### Computed values for point defects in crystals that contain vanadium: maximum atomic spin moment, substitution energy and density of states near the Fermi level

Calculations with PBE+D3(BJ) in VASP gave the maximum atomic spin moment, substitution energy and density of states near the Fermi level of 10 point defects in crystals that contain vanadium. The table below shows the results.

| crystal | crystal structure | defect | max. spin moment of an atom (μB) | substitution energy (eV) | DOS within 0.4 eV of the Fermi level (states/eV per atom) |
|---|---|---|---|---|---|
| VMoTeS3 | P3m1 | In-doped, cell of 24 atoms | 0.6 | 3.9 | 0.550 |
| VW2MoS8 | Pmm2 | Al-doped, cell of 24 atoms | 0.3 | 2.3 | 0.333 |
| HfVS4 | P-3m1 | Nb-doped, cell of 24 atoms | 1.1 | 1.5 | 0.461 |
| VSbS4 | P-6m2 | Hg-doped, cell of 24 atoms | 0.5 | 1.2 | 0.626 |
| ScVTe2Se2 | P-6m2 | P-doped, cell of 24 atoms | 0.7 | 0.9 | 0.619 |
| VSnS4 | P2/m | Sb-doped, cell of 24 atoms | 0.9 | 0.3 | 0.495 |
| TaVS4 | P-6m2 | Nb-doped, cell of 24 atoms | 0.8 | 0.0 | 0.536 |
| VMoSeS3 | P3m1 | Sc-doped, cell of 24 atoms | 0.0 | -0.2 | 0.377 |
| NbVS4 | P-6m2 | Ti-doped, cell of 24 atoms | 0.9 | -0.8 | 0.563 |
| VSe2 | CdI2 type | Cl-doped, cell of 27 atoms | 0.1 | -1.0 | 0.608 |

The substitution energy of In-doped VMoTeS3 is 3.9 eV. This is the highest value in the table. The substitution energy of Cl-doped VSe2 is the lowest, at -1.0 eV. Knowing the substitution energy of a crystal in this table says little about its density of states near the Fermi level. Averaged over the 3 crystals that contain molybdenum, the substitution energy is 2.0 eV. Averaged over the others, it is 0.3 eV.

All defects here are neutral, and their energies refer to atoms exchanged with the pure elements.